Lattice parameter a and formation energy of crystals of space group P4/nmm that contain ruthenium, calculated

Scope: 10 crystals of space group P4/nmm that contain ruthenium. Quantities: lattice parameter a and formation energy. All were calculated with PET-OMat-S in UPET 0.3.1.

\begin{tabular}{lrr}
\hline
crystal & a (Å) & formation energy (eV/atom) \\
\hline
NiRu & 2.64 & 0.11 \\
CoRu & 2.64 & 0.16 \\
FeRu & 2.76 & 0.11 \\
RuMoN & 2.80 & -0.14 \\
RuWN & 2.81 & -0.13 \\
TaRuN & 3.02 & -0.64 \\
CoRuAs & 3.65 & -0.07 \\
PdRuGe & 3.81 & -0.13 \\
NiRuSi4 & 3.85 & -0.34 \\
Al4CuRu & 4.12 & -0.25 \\
\hline
\end{tabular}

The formation energy of CoRu is the highest in the set (0.16 eV/atom). The formation energy of TaRuN is the lowest (-0.64 eV/atom). In most cases, a larger lattice parameter a goes with a lower formation energy. The trend fails for CoRuAs and RuMoN. Of the two, CoRuAs has the larger lattice parameter a, at 3.65 Å against 2.80 Å. Yet its formation energy of -0.07 eV/atom is higher than the -0.14 eV/atom of RuMoN. Grouped by whether they contain nitrogen: mean formation energy is -0.30 eV/atom for the 3 that do and -0.06 eV/atom for those that do not.